Given: the gap between filled and empty levels and maximum atomic spin moment of 6 point defects in crystals that contain sulfur, as calculated with r2SCAN+D3(BJ) in the unnamed code. A separate method, PBEsol, was used to relax the structures first.

```
crystal     crystal structure                              defect  gap between filled and empty levels (eV)  max. spin moment of an atom (μB)
CdS                  wurtzite          As-doped, cell of 48 atoms                                       0.0                             0.230
KY2CuS4                  Cmcm          As-doped, cell of 32 atoms                                       0.0                             0.356
MgCdSeS                  P3m1        Cd vacancy, cell of 35 atoms                                       0.0                             0.282
In6TeSe3S2                  –   Bi-doped, sheet, cell of 36 atoms                                       0.2                             0.139
MgZn4Se4S                 R3m          Bi-doped, cell of 30 atoms                                       0.7                             0.235
CdSO4                  Pmn2_1  S-on-Cd antisite, cell of 24 atoms                                       1.0                             0.503
```

- Of these, the S-on-Cd antisite in CdSO4 has the largest maximum atomic spin moment (0.503 μB) and Bi-doped In6TeSe3S2 the smallest maximum atomic spin moment (0.139 μB).
- In this table, maximum atomic spin moment and gap between filled and empty levels show no clear relation.
- For the 3 crystals that contain selenium, the mean maximum atomic spin moment is 0.219 μB. For the rest it is 0.363 μB.